**Crystals of space group C2/m: volume per atom and minimum direct gap**

The values below are calculated, not measured. They give the volume per atom and minimum direct gap of 13 crystals of space group C2/m, from PBEsol runs in VASP.

| crystal | volume per atom (Å³) | minimum direct gap (eV) |
|---|---|---|
| Sc6AlInN8 | 11.1 | 0.5 |
| As4N3F3 | 13.0 | 0.6 |
| Ga2S3 | 19.1 | 0.6 |
| Sr2TaAlS6 | 21.0 | 0.6 |
| YGaInN3 | 12.3 | 0.9 |
| PbSbS2Br | 27.5 | 1.3 |
| YSc2In2N5 | 12.4 | 1.4 |
| Mg3SiGe2N6 | 9.1 | 2.8 |
| NaLaScNbO6 | 12.6 | 3.1 |
| LiAgF2 | 11.7 | 3.1 |
| Rb2TeO3 | 23.1 | 3.6 |
| LaLuO3 | 14.4 | 3.9 |
| NaLiAl2O4 | 8.9 | 5.5 |

No clear pattern connects the minimum direct gap with the volume per atom in this table. The volume per atom averages 22.5 Å³ over the 3 crystals that contain sulfur. Over the other crystals it averages 12.9 Å³. The volume per atom ranges from 8.9 Å³ for NaLiAl2O4 to 27.5 Å³ for PbSbS2Br.